The following table contains the elastic constant C33, transverse speed of sound, density of states near the Fermi level and elastic constant C13 of 10 crystals of space group R32. These values were obtained by calculation with HSE06, run in the unnamed plane-wave code.

```
crystal    C33 (GPa)  transverse speed of sound (km/s)  DOS within 0.2 eV of the Fermi level (states/eV per atom)  C13 (GPa)
TaV2N3         979.9                               5.3                                                      0.041      141.2
VMo2N3         872.4                               5.3                                                      0.394      225.3
Al5Mo          296.4                               4.8                                                      0.221       77.8
Ta2VN3         938.0                               4.6                                                      0.025      146.2
TaMo2N3        797.6                               4.3                                                      0.417      245.7
VW2N3          859.2                               4.2                                                      0.413      254.2
TaW2N3         786.2                               3.6                                                      0.392      266.0
Al2W3Mo3       426.9                               3.5                                                      0.360      177.3
Al2Ru3Mo3      370.2                               3.3                                                      0.445      191.4
Pd3Se2         152.4                               2.0                                                      0.290       56.5
```

- A higher density of states near the Fermi level was usually found in the crystals whose elastic constant C13 was higher.
- This tendency did not hold for TaW2N3 and Al2Ru3Mo3. Although TaW2N3 had the higher elastic constant C13 (266.0 GPa against 191.4 GPa), its density of states near the Fermi level of 0.392 states/eV per atom was lower than the 0.445 states/eV per atom of Al2Ru3Mo3.
- A mean density of states near the Fermi level of 0.218 states/eV per atom was found for the 4 crystals that contain vanadium, against 0.354 states/eV per atom for the rest.
- No crystal in the table exceeded Al2Ru3Mo3 in density of states near the Fermi level (0.445 states/eV per atom), and none fell below Ta2VN3 (0.025 states/eV per atom).